### Computed values: formation energy, shear modulus and transverse speed of sound of crystals that contain aluminium

The table lists 18 crystals that contain aluminium with their formation energy, shear modulus and transverse speed of sound. All values were calculated with PET-MAD-S 1.6 in UPET.

```
crystal          structure  formation energy (eV/atom)  shear modulus (GPa)  transverse speed of sound (km/s)
Al2GaInSe6           P-3m1                      -0.665                16.65                             1.853
AlGaTeS2              P4_3                      -0.900                23.24                             2.504
AlIn3Sb2As2            R3m                      -0.301                24.59                             2.158
Al2GaIn3Sb3As3          Cm                      -0.274                25.51                             2.235
Li2Al3Ag3             Pmmn                      -0.131                27.60                             2.254
Al4Bi3As             P-4m2                      -0.112                29.30                             2.279
AlIn5SbAs3PN            P1                      -0.273                29.97                             2.353
Al2In4As5N              Cm                      -0.393                30.48                             2.414
AlGa3Sb3P               Cm                      -0.274                32.48                             2.570
Al4SbAs3              Amm2                      -0.494                35.76                             3.049
La3AlC               Pm-3m                      -0.325                42.17                             2.780
Al3Cu           Cu3Au type                      -0.064                43.77                             3.254
TiAlIrW              F-43m                      -0.362                52.44                             2.041
Y2ScAlGaN5              Cm                      -1.431                61.34                             3.355
Al6Ru                  R-3                      -0.319                81.72                             4.369
ScAl2Ru3             P-3m1                      -0.651                82.98                             3.269
YAlGa2N4               R3m                      -0.826               110.58                             4.210
Al5GaN6               Amm2                      -1.348               120.95                             5.500
```

- The highest transverse speed of sound belongs to Al5GaN6, with 5.500 km/s. The lowest transverse speed of sound belongs to Al2GaInSe6, with 1.853 km/s.
- Compare the transverse speed of sound with the shear modulus. In most cases the crystal whose transverse speed of sound is higher also has the higher shear modulus.
- Compare AlGaTeS2 and TiAlIrW. AlGaTeS2 has the higher transverse speed of sound, 2.504 km/s against 2.041 km/s. But its shear modulus, 23.24 GPa, is lower than the 52.44 GPa of TiAlIrW.
- For the 5 crystals that contain indium, the transverse speed of sound averages 2.203 km/s. For all the others it averages 3.187 km/s.